For this table we calculated the effective electron mass and band gap of 6 crystals that contain molybdenum, using GFN1-xTB as implemented in tblite. The geometries going into these calculations come from a prior relaxation with r2SCAN+D3(BJ).

```
crystal     structure  electron mass (mₑ)  band gap (eV)
W3MoS8           Imm2                0.77          1.635
Mo4Se7S          P3m1                0.79          0.664
WMo3S8           Imm2                0.79          1.328
Mo4TeSe4S3         Cm                0.79          0.879
W2Mo2Se5S3         Cm                0.80          1.541
Mo4TeSe7           Cm                0.84          1.115
```

The band gap spans from 0.664 eV for Mo4Se7S up to 1.635 eV for W3MoS8. For these crystals, effective electron mass and band gap vary largely independently of each other. The 3 crystals that contain tungsten have a mean band gap of 1.501 eV. The others average 0.886 eV.